Density and mean nearest-neighbour distance for a set of crystals that contain niobium

The density and mean nearest-neighbour distance were calculated for 16 crystals that contain niobium. The method is PBE. The program is Quantum ESPRESSO. The column for mean atomic mass follows directly from each formula.

```
crystal	density (g/cm³)	mean atomic mass (u)	mean nearest-neighbour distance (Å)
KNaNbBiO6 (Pmmm)	5.54	46	2.183
NbAlN (P4/nmm)	5.61	45	2.291
NbO2 (I4_1/amd)	5.74	42	2.019
NbP (rock salt)	6.31	62	2.535
NbN (zinc blende)	6.58	53	2.062
Nb6AsP5 (Cm)	6.69	66	2.543
Nb8Al2C3N3 (P-3m1)	7.08	55	2.268
Zr2NbN3 (Cmmm)	7.52	53	2.239
Nb2VN3 (P-62m)	7.67	46	2.140
ZrNbN2 (R-3m)	7.72	53	2.246
NbPdSi (Pnma)	8.23	76	2.519
Nb3Ge (Pm-3n)	8.50	88	2.655
TiNb3Co8 (P-4m2)	8.78	67	2.497
Nb7Co6 (R-3m)	8.96	77	2.544
TiNbCo9W (P4mm)	10.17	71	2.520
NbWCN (P3m1)	11.65	76	2.202
```

- The mean nearest-neighbour distance and the mean atomic mass tend to rise together. A larger mean nearest-neighbour distance mostly goes with a higher mean atomic mass.
- One exception is NbP. It has a larger mean nearest-neighbour distance than NbWCN (2.535 Å against 2.202 Å), but a lower mean atomic mass (62 u against 76 u).
- The mean nearest-neighbour distance is largest for Nb3Ge (2.655 Å) and smallest for NbO2 (2.019 Å).
- For KNaNbBiO6, the mean nearest-neighbour distance is 2.183 Å and the mean atomic mass is 46 u. For NbWCN, they are 2.202 Å and 76 u. So the mean nearest-neighbour distance matches closely, but the mean atomic mass clearly differs.

Measured volumes are usually a little smaller than those from PBE. So PBE densities are slightly too low.